### Summary of maximum gap near the Fermi level and maximum atomic spin moment across point defects in crystals that contain oxygen

I've put the maximum gap near the Fermi level and maximum atomic spin moment of 10 point defects in crystals that contain oxygen into the table below. The figures come from LDA calculations run in Quantum ESPRESSO.

```
crystal    crystal structure                               defect  max. gap near the Fermi level (eV)  max. spin moment of an atom (μB)
MgZnO2                  P3m1           Cu-doped, cell of 36 atoms                               1.042                               0.6
SiGeO4                    Pc            B-doped, cell of 24 atoms                               4.249                               0.2
Mg2TiGeO6                 R3           Bi-doped, cell of 40 atoms                               1.563                               0.2
Si2N2O                Cmc2_1           Cl-doped, cell of 30 atoms                               3.840                               0.1
LiGaO2                  R-3m  Li-on-Ga antisite, cell of 28 atoms                               4.426                               0.2
GaInO3                   R3c         In vacancy, cell of 39 atoms                               1.885                               0.4
Na2SO4                  Fddd                                25% V                               3.995                               0.1
TaNbO5                Pmn2_1                                10% N                               0.589                               0.7
MgZn2O3                   Cm           Cu-doped, cell of 36 atoms                               0.769                               0.6
ZrO2                P4_2/nmc            P-doped, cell of 24 atoms                               1.413                               0.2
```

The maximum gap near the Fermi level is largest for the Li-on-Ga antisite in LiGaO2, at 4.426 eV, and smallest for TaNbO5 with 10% N, at 0.589 eV. In most cases a larger maximum atomic spin moment goes with a smaller maximum gap near the Fermi level, although there are exceptions. The trend breaks down for the Li-on-Ga antisite in LiGaO2 and Cl-doped Si2N2O. Although the Li-on-Ga antisite in LiGaO2 has the larger maximum atomic spin moment of the two (0.2 μB and 0.1 μB), its maximum gap near the Fermi level is larger than that of Cl-doped Si2N2O (4.426 eV and 3.840 eV). Split the table into the 3 crystals that contain magnesium and the rest, and the mean maximum gap near the Fermi level is 1.125 eV in the first group and 2.914 eV in the second.